## Elastic constant C12, shear modulus and longitudinal speed of sound for a set of crystals that contain niobium

All entries are calculated values: the elastic constant C12, shear modulus and longitudinal speed of sound of 8 crystals that contain niobium, computed with PET-OMat-S using UPET.

```json
[
  {"crystal": "NbCrRu4N6 (P-3m1)", "C12 (GPa)": 305.4, "shear modulus (GPa)": 70.9, "longitudinal speed of sound (km/s)": 6.44},
  {"crystal": "NbMoN2 (P-6)", "C12 (GPa)": 254.2, "shear modulus (GPa)": 110.4, "longitudinal speed of sound (km/s)": 7.44},
  {"crystal": "Ta3NbV2N6 (P-6)", "C12 (GPa)": 226.8, "shear modulus (GPa)": 152.7, "longitudinal speed of sound (km/s)": 6.91},
  {"crystal": "ZrNb4N5 (R-3m)", "C12 (GPa)": 188.4, "shear modulus (GPa)": 85.7, "longitudinal speed of sound (km/s)": 6.93},
  {"crystal": "Ta2Nb2VN5 (P-6m2)", "C12 (GPa)": 180.3, "shear modulus (GPa)": 211.4, "longitudinal speed of sound (km/s)": 7.60},
  {"crystal": "TaNbSiC (R3m)", "C12 (GPa)": 130.0, "shear modulus (GPa)": 38.8, "longitudinal speed of sound (km/s)": 5.10},
  {"crystal": "Nb5C6 (P6_3/mcm)", "C12 (GPa)": 121.2, "shear modulus (GPa)": 124.0, "longitudinal speed of sound (km/s)": 7.76},
  {"crystal": "NbSi3Ge3C (R3m)", "C12 (GPa)": 66.6, "shear modulus (GPa)": 18.4, "longitudinal speed of sound (km/s)": 4.79}
]
```

No crystal in the table exceeds the longitudinal speed of sound of Nb5C6 (7.76 km/s), and none falls below that of NbSi3Ge3C (4.79 km/s). A higher shear modulus is, for most entries, accompanied by a higher longitudinal speed of sound. Compared with NbMoN2, Ta3NbV2N6 combines a higher shear modulus (152.7 GPa versus 110.4 GPa) with a lower longitudinal speed of sound (6.91 km/s versus 7.44 km/s), contrary to the tendency stated above. The mean longitudinal speed of sound is 5.88 km/s for the 3 crystals that contain carbon and 7.06 km/s for all other crystals in the table.